For 11 crystals that contain gallium, the volume per atom and formation energy were calculated with r2SCAN in GPAW. The results follow. Unlike the other columns, the mean atomic mass requires no calculation, only the formula.

| crystal | structure | volume per atom (Å³) | mean atomic mass (u) | formation energy (eV/atom) |
|---|---|---|---|---|
| Al2GaIn5Te8 | C2 | 31.929 | 107.4 | −0.4059 |
| GaIn3Se4 | I-42m | 27.049 | 91.3 | −0.5738 |
| GaIn5As6 | Cm | 27.410 | 91.1 | −0.3953 |
| Nb6GaGe | Pm-3 | 17.093 | 87.5 | −0.2884 |
| AlGa2BSb4 | Cm | 25.936 | 83.0 | −0.0176 |
| Al3GaSb4 | P-43m | 29.255 | 79.7 | −0.2680 |
| AlGaSbP | P3m1 | 24.461 | 62.4 | −0.3132 |
| AlGa2As2N | I-4m2 | 18.533 | 55.0 | −0.2960 |
| CaLiGaAs2 | P3m1 | 21.349 | 53.3 | −0.9065 |
| GaN | wurtzite | 11.682 | 41.9 | −0.6131 |
| GaAlN2 | Cm | 11.062 | 31.2 | −1.1129 |

Crystals with a larger volume per atom tend to have a higher mean atomic mass as well. An exception is AlGaSbP. With a larger volume per atom than Nb6GaGe (24.461 Å³ and 17.093 Å³), it has the lower mean atomic mass (62.4 u and 87.5 u). Likewise, the volume per atom of Al3GaSb4 is larger than that of GaIn3Se4 (29.255 Å³ against 27.049 Å³), but its mean atomic mass, at 79.7 u, is lower than that of GaIn3Se4 (91.3 u). The volume per atom ranges from 11.062 Å³ for GaAlN2 to 31.929 Å³ for Al2GaIn5Te8.